# Computed distance to the site's neighbours and change in volume per atom for point defects in crystals that contain barium

We calculated the distance to the site's neighbours and change in volume per atom of 10 point defects in crystals that contain barium with PBEsol, using the unnamed code, and list them in the following table.

<table>
<tr><th>crystal</th><th>crystal structure</th><th>defect</th><th>mean distance to neighbours (Å)</th><th>change in volume (%)</th></tr>
<tr><td>Ba2ZnAsN</td><td>P2_1/m</td><td>Al-doped, cell of 40 atoms</td><td>1.8039</td><td>0.168</td></tr>
<tr><td>BaScCuSe3</td><td>Cmcm</td><td>16.7% Pb</td><td>2.7746</td><td>3.628</td></tr>
<tr><td>Ba4Zr3O10</td><td>I4/mmm</td><td>Na-doped, cell of 34 atoms</td><td>2.9070</td><td>-0.616</td></tr>
<tr><td>BaTa3O6</td><td>R3m</td><td>16.7% Hf</td><td>2.1861</td><td>0.972</td></tr>
<tr><td>BaTe</td><td>CsCl type</td><td>As-doped, cell of 32 atoms</td><td>3.5055</td><td>-0.992</td></tr>
<tr><td>BaRu2O6</td><td>P-31m</td><td>16.7% Cl</td><td>2.4709</td><td>7.226</td></tr>
<tr><td>BaTiO3</td><td>Amm2</td><td>8.33% Cd</td><td>2.2165</td><td>2.084</td></tr>
<tr><td>BaSnO3</td><td>cubic perovskite</td><td>8.33% S</td><td>2.3642</td><td>6.490</td></tr>
<tr><td>Ba2LaRuO6</td><td>P-1</td><td>F-doped, cell of 40 atoms</td><td>2.1213</td><td>0.372</td></tr>
<tr><td>BaCaTi2O6</td><td>Amm2</td><td>Cs-doped, cell of 40 atoms</td><td>2.9072</td><td>0.739</td></tr>
</table>

The largest distance to the site's neighbours in the table belongs to As-doped BaTe (3.5055 Å), the smallest distance to the site's neighbours to Al-doped Ba2ZnAsN (1.8039 Å). The table shows no clear relation between distance to the site's neighbours and change in volume per atom.